Crystals of space group P2/m that contain molybdenum: calculated bulk modulus, density and Young's modulus

The table lists the bulk modulus, density and Young's modulus of 9 crystals of space group P2/m that contain molybdenum, calculated with EAM in LAMMPS 22 Jul 2025.

```
crystal,bulk modulus (GPa),density (g/cm³),Young's modulus (GPa)
NiMo3,187,9.621,236.7
TiTaMo2,196,10.543,221.0
AgMo5,206,10.082,256.1
TaMo7,258,11.162,304.9
TaW2Mo,265,16.438,319.1
WMo7,276,11.318,334.5
TaW6Mo,287,17.811,360.2
WMo3,289,12.432,344.9
W3Mo5,300,13.527,353.1
```

- On the whole, the Young's modulus tends to be higher where the density is higher.
- Compare TaW2Mo and WMo3: the density is higher for TaW2Mo (16.438 g/cm³ as opposed to 12.432 g/cm³), yet the Young's modulus of TaW2Mo is lower, at 319.1 GPa against 344.9 GPa.
- Averaged over the 5 crystals that contain tungsten, the density is 14.305 g/cm³, compared with 10.352 g/cm³ for the others.
- Of the crystals listed, TaW6Mo has the highest density (17.811 g/cm³) and NiMo3 the lowest (9.621 g/cm³).